### Gap between filled and empty levels and maximum atomic spin moment of point defects in crystals that contain oxygen

For 8 point defects in crystals that contain oxygen, the gap between filled and empty levels and maximum atomic spin moment were calculated with r2SCAN+rVV10. The calculations were run in VASP, and the results are collected in the table. The calculations were done on structures that had previously been relaxed with r2SCAN.

| crystal | crystal structure | defect | gap between filled and empty levels (eV) | max. spin moment of an atom (μB) |
|---|---|---|---|---|
| LiNbO3 | R3c | Ga-doped, cell of 40 atoms | 0.7 | 0.509 |
| Na3BiO4 | P2/c | Sn-doped, cell of 32 atoms | 0.4 | 0.408 |
| Cu2O | Pn-3m | Ru-doped, cell of 24 atoms | 0.1 | 1.895 |
| Zr3SiO8 | P-43m | Zr vacancy, cell of 47 atoms | 0.9 | 0.656 |
| SrWO4 | I4_1/a | Ta-doped, cell of 24 atoms | 0.0 | 0.203 |
| Hf2N2O | I4/mmm | N interstitial, cell of 26 atoms | 1.2 | 0.441 |
| MgMnO2 | P2_1/m | Mn-on-Mg antisite (site 2 of 2), cell of 32 atoms | 1.7 | 4.469 |
| K3NbO8 | I-42m | K vacancy (8-fold site), cell of 23 atoms | 0.0 | 0.109 |

Among the listed crystals, the maximum atomic spin moment is largest for the Mn-on-Mg antisite in MgMnO2, at 4.469 μB, and smallest for the K vacancy in K3NbO8, at 0.109 μB. Crystals with a larger maximum atomic spin moment tend to have a larger gap between filled and empty levels as well. Ru-doped Cu2O and the N interstitial in Hf2N2O go against this. Although the maximum atomic spin moment of Ru-doped Cu2O (1.895 μB) is larger than that of the N interstitial in Hf2N2O (0.441 μB), a smaller gap between filled and empty levels is obtained for Ru-doped Cu2O: 0.1 eV against 1.2 eV.